## Computed electron affinity, ionisation energy and band gap of films that contain aluminium

Computed values of the electron affinity, ionisation energy and band gap are given for 10 films that contain aluminium. We used HSE06 within the unnamed code. The crystal structures were relaxed beforehand with PBE.

\begin{tabular}{lrrrrr}
\hline
crystal & crystal structure & film & electron affinity (eV) & ionisation energy (eV) & band gap (eV) \\
\hline
NbAlO4(100) & C2/m & 17.5 Å & 4.003 & 8.7 & 4.7 \\
ScAlMgO4(11-20) & R3m & 8.2 Å & 1.598 & 6.6 & 5.0 \\
Al5P3N2(11-20) & R3m & 5.4 Å & 4.379 & 5.8 & 1.4 \\
AlInCu2O4(11-20) & P-3m1 & 4.7 Å & 3.745 & 5.2 & 1.5 \\
ZnAlInO4(11-20) & R3m & 6.6 Å & 3.968 & 7.2 & 3.2 \\
Al2Ga3AsP4(11-20) & R3m & 7.9 Å & 3.957 & 5.9 & 2.0 \\
Al2O3(100) & Pbcn & 14.2 Å & 1.567 & 7.2 & 5.7 \\
Al3GaInAs5(11-20) & R3m & 6.2 Å & 4.683 & 5.6 & 0.9 \\
AlInO3(11-20) & R3c & 7.8 Å & 4.363 & 7.5 & 3.2 \\
Al6As5P(10-10) & P31m & 6.0 Å & 4.281 & 6.0 & 1.7 \\
\hline
\end{tabular}

Crystals with a higher ionisation energy tend to have a larger band gap. The trend is not strict. The trend does not hold for AlInO3(11-20) and ScAlMgO4(11-20). AlInO3(11-20) has an ionisation energy of 7.5 eV, which is higher than the 6.6 eV of ScAlMgO4(11-20). Its band gap of 3.2 eV is still smaller than the 5.0 eV of ScAlMgO4(11-20). The ionisation energy spans from 5.2 eV for AlInCu2O4(11-20) to 8.7 eV for NbAlO4(100). The mean ionisation energy is 7.1 eV over the 6 crystals that contain oxygen. It is 5.8 eV over the remaining crystals.